**Point defects in crystals that contain tantalum: calculated density of states near the Fermi level and change in volume per atom**

The table lists the density of states near the Fermi level and change in volume per atom of 10 point defects in crystals that contain tantalum. We calculate all values with PBEsol in GPAW 26.7.0.

| crystal | crystal structure | defect | DOS within 0.4 eV of the Fermi level (states/eV per atom) | change in volume (%) |
|---|---|---|---|---|
| TaNi2 | I4/mmm | 20% Ti | 0.488 | -1.1 |
| Ti5TaAl2C4 | P3m1 | 25% Zn | 0.349 | -0.2 |
| HfTaSi | Fmmm | 25% Nb | 0.526 | 0.2 |
| TaN | WC type | 25% Hf, −2.4% biaxial strain in the (0001) plane | 0.324 | 0.5 |
| Ti2TaNbSi4 | Pmmm | Ge-doped, cell of 32 atoms | 0.512 | 0.5 |
| TiTaMo2Si8 | C222 | 6.25% Ga | 0.391 | 0.7 |
| TaC | rock salt | Sn-doped, cell of 32 atoms | 0.316 | 1.2 |
| TaNbC | P2/m | 12.5% Cl, +1% biaxial strain in the (001) plane | 0.424 | 1.7 |
| Ta2NbSi6 | C222 | 16.7% Al | 0.262 | 2.1 |
| TiTaC | Imma | 25% Sc | 0.574 | 2.7 |

Of all entries, TiTaC with 25% Sc shows the largest change in volume per atom, at 2.7 %, while TaNi2 with 20% Ti shows the smallest change in volume per atom, at -1.1 %. No systematic connection between density of states near the Fermi level and change in volume per atom appears in these data.